**Calculated work function and density of states near the Fermi level of single layers**

I calculated the work function and density of states near the Fermi level of 9 single layers with PBEsol, using PySCF, and collected the results in the table below. Before these calculations, the crystal structures were relaxed with PBE.

| crystal | work function (eV) | DOS within 0.2 eV of the Fermi level (states/eV per atom) |
|---|---|---|
| YCI | 4.593 | 0.291 |
| ReWMo2Se8 | 4.067 | 0.409 |
| ReWMo2S8 | 4.338 | 0.383 |
| TiTe2 | 4.934 | 0.465 |
| ReTe2 | 3.129 | 0.627 |
| CrTe2 | 5.269 | 0.581 |
| ReWMo2Te8 | 3.223 | 0.315 |
| HfSnTe4 | 4.670 | 0.313 |
| NbTe2 | 4.711 | 0.746 |

- I find the largest work function for CrTe2 (5.269 eV) and the smallest work function for ReTe2 (3.129 eV).
- Across this table, the density of states near the Fermi level shows no clear dependence on the work function.
- HfSnTe4 and NbTe2 show how far apart the density of states near the Fermi level can be at nearly equal work function: 4.670 eV and 4.711 eV for the work function, 0.313 states/eV per atom and 0.746 states/eV per atom for the density of states near the Fermi level.